Table of calculated Drude plasma energy and formation energy for crystals of space group P3m1

Calculations with PBE in VASP were carried out for 8 crystals of space group P3m1. The table gives the resulting Drude plasma energy and formation energy.

\begin{tabular}{lrr}
\hline
crystal & Drude plasma energy (eV) & formation energy (eV/atom) \\
\hline
Co2CuAg & 6.25 & 0.21 \\
CoNiRu2 & 5.72 & 0.11 \\
CoNiPd & 6.20 & 0.07 \\
CoPdGe & 4.37 & 0.00 \\
Hf2AlCu & 3.43 & -0.03 \\
AuPd3SnBi & 5.78 & -0.27 \\
NbW2CN2 & 4.23 & -0.44 \\
AlMoN2 & 3.50 & -0.63 \\
\hline
\end{tabular}

At the two ends of the range in formation energy are AlMoN2, with −0.63 eV/atom, and Co2CuAg, with 0.21 eV/atom. There is a general tendency for the formation energy to be higher in crystals with a higher Drude plasma energy. The tendency does not hold for AuPd3SnBi and CoPdGe: with 5.78 eV the Drude plasma energy of AuPd3SnBi is higher than the 4.37 eV of CoPdGe, while the formation energy of AuPd3SnBi, −0.27 eV/atom, is lower than that of CoPdGe, 0.00 eV/atom. The mean formation energy is 0.10 eV/atom for the 4 crystals that contain cobalt and −0.34 eV/atom for all other crystals in the table.